Each row of the table belongs to one of 14 crystals that contain vanadium and gives maximum atomic spin moment, degree of spin polarisation near the Fermi level and density of states near the Fermi level, calculated with PBE in GPAW. All structures come from an earlier relaxation with PBE+D3(BJ), a different method.

| crystal | max. spin moment of an atom (μB) | degree of spin polarisation (%) | DOS within 0.2 eV of the Fermi level (states/eV per atom) |
|---|---|---|---|
| VPtTe4 (P2/m) | 1.548 | 46.25 | 0.59 |
| VPtSe3S (P3m1) | 1.348 | 76.53 | 0.46 |
| VSn2Se4S2 (C2/m) | 1.133 | 58.68 | 0.57 |
| VPtS4 (P2/m) | 1.115 | 76.03 | 0.42 |
| VInTe2Se2 (P-6m2) | 1.078 | 12.23 | 0.64 |
| VSbAs2I2 (P-6m2) | 0.941 | 34.59 | 0.61 |
| VGaSe2S2 (P-6m2) | 0.906 | 34.67 | 0.69 |
| VSbSe4 (P2/m) | 0.902 | 43.51 | 0.61 |
| NbVS4 (P-6m2) | 0.774 | 18.43 | 0.62 |
| VSnSe3S (Cm) | 0.724 | 36.28 | 0.48 |
| VMoSe2S2 (P3m1) | 0.697 | 37.75 | 0.29 |
| VBiS4 (P-6m2) | 0.690 | 21.88 | 0.68 |
| VMoS4 (P-6m2) | 0.648 | 36.53 | 0.32 |
| VReSe4 (P-6m2) | 0.422 | 7.52 | 0.82 |

Crystals with a higher density of states near the Fermi level mostly have a lower degree of spin polarisation near the Fermi level, though not without exceptions. Compare VSn2Se4S2 with VMoS4: VSn2Se4S2 has the higher density of states near the Fermi level, 0.57 states/eV per atom against 0.32 states/eV per atom, and still its degree of spin polarisation near the Fermi level (58.68 %) is higher than that of VMoS4 (36.53 %). At the top of the range, VPtSe3S reaches a degree of spin polarisation near the Fermi level of 76.53 %. At the bottom stands VReSe4 with 7.52 %. Taking the 3 crystals that contain platinum as one group, their mean degree of spin polarisation near the Fermi level is 66.27 %, against 31.10 % for the rest.